### Surface energy and electron affinity for films that contain zinc

This page collects calculated surface energy and electron affinity for 10 films that contain zinc. The calculations used PBEsol as implemented in the unnamed code.

```json
[
  {"crystal": "Mg2Zn3Te5(010)", "crystal structure": "R3m", "film": "4.4 Å", "surface energy (J/m²)": 0.3, "electron affinity (eV)": 3.000},
  {"crystal": "ZnSe(11-20)", "crystal structure": "R3m", "film": "4.0 Å", "surface energy (J/m²)": 0.3, "electron affinity (eV)": 3.275},
  {"crystal": "ZnTe(110)", "crystal structure": "zinc blende", "film": "10.7 Å", "surface energy (J/m²)": 0.3, "electron affinity (eV)": 3.425},
  {"crystal": "Zn4Se3S(11-20)", "crystal structure": "R3m", "film": "3.9 Å", "surface energy (J/m²)": 0.3, "electron affinity (eV)": 3.318},
  {"crystal": "ZnSiSb2(11-20)", "crystal structure": "R3m", "film": "4.3 Å", "surface energy (J/m²)": 0.4, "electron affinity (eV)": 4.396},
  {"crystal": "Mg2ZnSe2S(100)", "crystal structure": "Cmc2_1", "film": "12.3 Å", "surface energy (J/m²)": 0.5, "electron affinity (eV)": 3.524},
  {"crystal": "ZnCdO2(11-20)", "crystal structure": "P3m1", "film": "13.5 Å", "surface energy (J/m²)": 0.7, "electron affinity (eV)": 5.185},
  {"crystal": "Zn3CdO4(11-20)", "crystal structure": "P3m1", "film": "8.2 Å", "surface energy (J/m²)": 0.9, "electron affinity (eV)": 4.940},
  {"crystal": "ZnGeO3(11-20)", "crystal structure": "R-3", "film": "7.5 Å", "surface energy (J/m²)": 1.2, "electron affinity (eV)": 5.250},
  {"crystal": "MgZnO2(010)", "crystal structure": "Pmc2_1", "film": "22.4 Å", "surface energy (J/m²)": 1.3, "electron affinity (eV)": 3.549}
]
```

The largest electron affinity in the table belongs to ZnGeO3(11-20) (5.250 eV), the smallest to Mg2Zn3Te5(010) (3.000 eV). Sorting by electron affinity roughly sorts by surface energy too: a larger electron affinity mostly goes with a higher surface energy. ZnCdO2(11-20) goes against this tendency. Its electron affinity is larger than that of MgZnO2(010) (5.185 eV against 3.549 eV), yet its surface energy is lower (0.7 J/m² against 1.3 J/m²). The electron affinity hardly separates ZnCdO2(11-20) (5.185 eV) from ZnGeO3(11-20) (5.250 eV). The surface energy does, at 0.7 J/m² against 1.2 J/m².